# Effective hole mass, formation energy and density for a set of crystals that contain phosphorus

Listed here are the effective hole mass, formation energy and density of 8 crystals that contain phosphorus, as obtained from PBEsol calculations run in VASP.

```
crystal             hole mass (mₑ)  formation energy (eV/atom)  density (g/cm³)
Al2Ga3As2P3 (Imm2)           0.211                      -0.414             3.96
Al3Ga3As4P2 (Cm)             0.192                      -0.405             4.11
NaP2HO6 (R32)                2.190                      -1.400             4.13
AlGa2As2P (Pm)               0.157                      -0.386             4.39
GaIn3P4 (R3m)                0.133                      -0.227             4.64
Ga3SbP2 (Imm2)               0.129                      -0.269             4.81
Ba4BiPSe (I4mm)              0.536                      -1.019             4.92
Ba2AuP (Heusler)             0.214                      -0.893             7.22
```

On the whole, a higher formation energy goes together with a smaller effective hole mass in this table. Compare GaIn3P4 with Ga3SbP2. The formation energy of GaIn3P4 is higher (-0.227 eV/atom against -0.269 eV/atom), while its effective hole mass is larger (0.133 mₑ against 0.129 mₑ), contrary to the tendency. The effective hole mass ranges from 0.129 mₑ for Ga3SbP2 to 2.190 mₑ for NaP2HO6.